Below, change in volume per atom, distance to the site's neighbours and density of states near the Fermi level for 8 point defects in crystals that contain nickel. All of it was calculated in VASP at the TPSS level.

| crystal | crystal structure | defect | change in volume (%) | mean distance to neighbours (Å) | DOS within 0.4 eV of the Fermi level (states/eV per atom) |
|---|---|---|---|---|---|
| NiPd | R-3m | 25% In | 3.710 | 2.67 | 1.16 |
| ScNi3 | Cu3Au type | 16.7% Co | 0.134 | 2.60 | 0.86 |
| AlNiCuMo | P4mm | 25% Ag | 3.214 | 2.73 | 0.59 |
| NiSnSb2 | R3m | Fe-doped, cell of 28 atoms | -2.964 | 2.46 | 0.57 |
| Al3CoNiRu | P3m1 | 25% Pd | 0.748 | 2.55 | 0.47 |
| AlNi | CsCl type | Bi-doped, cell of 32 atoms | 5.828 | 2.75 | 0.38 |
| CoNi4Si10 | I4/mmm | 10% As | 3.257 | 2.61 | 0.31 |
| NiSi2 | I4/mmm | Co-doped, −0.75% biaxial strain in the (001) plane, cell of 24 atoms | -0.842 | 2.30 | 0.26 |

- A larger distance to the site's neighbours usually comes with a larger change in volume per atom here, with some exceptions.
- Compare ScNi3 with 16.7% Co and Al3CoNiRu with 25% Pd. The distance to the site's neighbours of ScNi3 with 16.7% Co is larger (2.60 Å against 2.55 Å), but its change in volume per atom is smaller (0.134 % against 0.748 %).
- The largest change in volume per atom belongs to Bi-doped AlNi, at 5.828 %, and the smallest change in volume per atom to Fe-doped NiSnSb2, at -2.964 %.
- For the 3 crystals that contain aluminium, the mean change in volume per atom comes to 3.263 %. The others average 0.659 %.